Results for films with (111) faces that contain cobalt: density of states near the Fermi level and maximum atomic spin moment

FLEUR MaX-R8.1 was used to calculate density of states near the Fermi level and maximum atomic spin moment at the PBE level for 12 films with (111) faces that contain cobalt, and the table reports the values obtained. The crystal structures were relaxed beforehand with PBEsol.

<table>
<tr><th>crystal</th><th>crystal structure</th><th>film</th><th>DOS within 0.2 eV of the Fermi level (states/eV per atom)</th><th>max. spin moment of an atom (μB)</th></tr>
<tr><td>Co3W2Si4(111)</td><td>–</td><td>9 Å, W at the surface</td><td>0.46</td><td>0.288</td></tr>
<tr><td>Co3Mo(111)</td><td>Cu3Au type</td><td>8.2 Å</td><td>1.15</td><td>0.622</td></tr>
<tr><td>TiCo3(111)</td><td>Cu3Au type</td><td>10.2 Å</td><td>1.16</td><td>1.299</td></tr>
<tr><td>AlCo3(111)</td><td>Cu3Au type</td><td>8.1 Å</td><td>1.33</td><td>1.562</td></tr>
<tr><td>Co2Ru3(111)</td><td>–</td><td>11 Å, Co at the surface</td><td>1.16</td><td>1.724</td></tr>
<tr><td>Co(111)</td><td>fcc</td><td>4.0 Å</td><td>0.75</td><td>1.728</td></tr>
<tr><td>Co2Ni3(111)</td><td>–</td><td>10 Å, Co at the surface</td><td>1.27</td><td>1.802</td></tr>
<tr><td>CoPd(111)</td><td>–</td><td>9 Å, Co at the surface</td><td>1.38</td><td>2.058</td></tr>
<tr><td>Fe2Co3Si4(111)</td><td>–</td><td>9 Å, Fe at the surface</td><td>0.37</td><td>2.666</td></tr>
<tr><td>FeCo3(111)</td><td>Cu3Au type</td><td>6.0 Å</td><td>0.92</td><td>2.677</td></tr>
<tr><td>Fe2Co3Ni3(111)</td><td>–</td><td>8 Å, Co at the surface</td><td>0.96</td><td>2.775</td></tr>
<tr><td>Mn2Co3Ni3(111)</td><td>–</td><td>8 Å, Co at the surface</td><td>1.24</td><td>3.205</td></tr>
</table>

The values of maximum atomic spin moment and density of states near the Fermi level in the table are not related in a clear way. For the subset of 3 crystals that contain iron, the average maximum atomic spin moment is 2.706 μB. The complementary subset averages 1.588 μB. Co2Ru3(111) and Co(111) have nearly the same maximum atomic spin moment (1.724 μB and 1.728 μB) but clearly different densities of states near the Fermi level (1.16 states/eV per atom and 0.75 states/eV per atom). The largest maximum atomic spin moment in the table belongs to Mn2Co3Ni3(111) (3.205 μB), the smallest to Co3W2Si4(111) (0.288 μB).